The density of states near the Fermi level, net spin moment per atom and work function of 13 sheets that contain sulfur follow, all computed in GPAW with PBE.

```json
[
  {"crystal": "VSn2S6", "DOS within 0.2 eV of the Fermi level (states/eV per atom)": 0.4, "net moment per atom (μB)": 0.111, "work function (eV)": 6.04},
  {"crystal": "V2WS6", "DOS within 0.2 eV of the Fermi level (states/eV per atom)": 0.5, "net moment per atom (μB)": 0.037, "work function (eV)": 5.93},
  {"crystal": "ZrTiVS6", "DOS within 0.2 eV of the Fermi level (states/eV per atom)": 0.5, "net moment per atom (μB)": 0.115, "work function (eV)": 5.91},
  {"crystal": "ZrVS4", "DOS within 0.2 eV of the Fermi level (states/eV per atom)": 0.5, "net moment per atom (μB)": 0.167, "work function (eV)": 5.89},
  {"crystal": "V2SnS6", "DOS within 0.2 eV of the Fermi level (states/eV per atom)": 0.7, "net moment per atom (μB)": 0.220, "work function (eV)": 5.89},
  {"crystal": "VPt2S6", "DOS within 0.2 eV of the Fermi level (states/eV per atom)": 0.4, "net moment per atom (μB)": 0.111, "work function (eV)": 5.74},
  {"crystal": "VSbS4", "DOS within 0.2 eV of the Fermi level (states/eV per atom)": 0.5, "net moment per atom (μB)": 0.060, "work function (eV)": 5.72},
  {"crystal": "VSnSe2S2", "DOS within 0.2 eV of the Fermi level (states/eV per atom)": 0.5, "net moment per atom (μB)": 0.136, "work function (eV)": 5.68},
  {"crystal": "HfVSe2S2", "DOS within 0.2 eV of the Fermi level (states/eV per atom)": 0.5, "net moment per atom (μB)": 0.183, "work function (eV)": 5.63},
  {"crystal": "ZrTaMoS6", "DOS within 0.2 eV of the Fermi level (states/eV per atom)": 0.5, "net moment per atom (μB)": 0.195, "work function (eV)": 5.52},
  {"crystal": "VPtSe2S2", "DOS within 0.2 eV of the Fermi level (states/eV per atom)": 0.4, "net moment per atom (μB)": 0.172, "work function (eV)": 5.52},
  {"crystal": "CrMoGe2S6", "DOS within 0.2 eV of the Fermi level (states/eV per atom)": 0.4, "net moment per atom (μB)": 0.560, "work function (eV)": 5.22},
  {"crystal": "V2Se3S", "DOS within 0.2 eV of the Fermi level (states/eV per atom)": 0.5, "net moment per atom (μB)": 0.232, "work function (eV)": 5.05}
]
```

Crystals with a larger work function tend to have a smaller net spin moment per atom. Exceptions exist, among them V2SnS6 and VSnSe2S2. The work function of V2SnS6 is larger (5.89 eV versus 5.68 eV), while its net spin moment per atom is larger (0.220 μB versus 0.136 μB). Of all entries, V2WS6 shows the smallest net spin moment per atom, 0.037 μB, and CrMoGe2S6 the largest net spin moment per atom, 0.560 μB.